Listed here are 8 crystals that contain oxygen with their band gaps. These are calculated values, obtained with optB88-vdW in VASP, not measurements. All structures were first relaxed with PBEsol. Only then were the listed properties calculated, with a different method. Unlike the other columns, the mean atomic mass was not calculated but simply taken from the formula.

```
crystal              band gap (eV)  mean atomic mass (u)
TaBiO4 (Cmmm)                 1.78                    76
SnO2 (Pbcn)                   1.33                    50
HfTiO4 (Cmmm)                 2.15                    48
BaSrTiNbO6 (P4/nmm)           0.00                    46
Sr2TiSnO6 (I4/m)              3.07                    44
BaZrB2O6 (R-3)                4.43                    35
SiGeO4 (Pmn2_1)               2.88                    27
SiGeO4 (I-4)                  4.50                    27
```

The band gap and the mean atomic mass tend to run in opposite directions here. Where the band gap is larger, the mean atomic mass is mostly lower. Compare TaBiO4 with BaSrTiNbO6: the band gap of TaBiO4 is larger (1.78 eV against 0.00 eV), while its mean atomic mass is higher (76 u against 46 u). This runs against the tendency.